**Ionisation energy, surface energy and minimum direct gap of films that contain cadmium**

Here are 10 films that contain cadmium, and for each one we've got the ionisation energy, surface energy and minimum direct gap, computed with PBEsol using VASP.

\begin{tabular}{lrrrrr}
\hline
crystal & crystal structure & film & ionisation energy (eV) & surface energy (J/m²) & minimum direct gap (eV) \\
\hline
Cd2AsBr(11-20) & P3m1 & 6.2 Å & 5.09 & 0.4 & 0.4 \\
Cd2AsCl(11-20) & R3m & 8.8 Å & 5.22 & 0.1 & 0.9 \\
CdHg4S5(11-20) & R3m & 8.3 Å & 5.60 & 0.3 & 0.9 \\
CdSbS2Br(010) & C2/m & 5.9 Å & 5.76 & 0.5 & 1.0 \\
CdPbSeS(11-20) & R3m & 8.1 Å & 4.90 & 0.4 & 1.6 \\
CdHgS2(100) & Pmn2\_1 & 6.2 Å & 5.94 & 0.3 & 1.7 \\
Cd3Br4F2(100) & I4/mmm & 11.9 Å & 6.90 & 0.1 & 1.8 \\
ZnCd2SeS2(100) & I-4m2 & 4.1 Å & 5.65 & 0.3 & 2.0 \\
MgZn3Cd2S6(10-10) & P31m & 11.7 Å & 6.18 & 0.4 & 2.2 \\
MgZn2CdS4(11-20) & R3m & 3.9 Å & 6.23 & 0.4 & 2.8 \\
\hline
\end{tabular}

There's a general trend here: the larger the minimum direct gap, the higher the ionisation energy, more or less. It doesn't hold for CdPbSeS(11-20) compared with CdHg4S5(11-20). Its minimum direct gap is larger (1.6 eV against 0.9 eV), yet its ionisation energy, at 4.90 eV, is lower than that of CdHg4S5(11-20), at 5.60 eV. Averaged over the 3 crystals that contain zinc, minimum direct gap comes to 2.3 eV. For all the others it's 1.2 eV.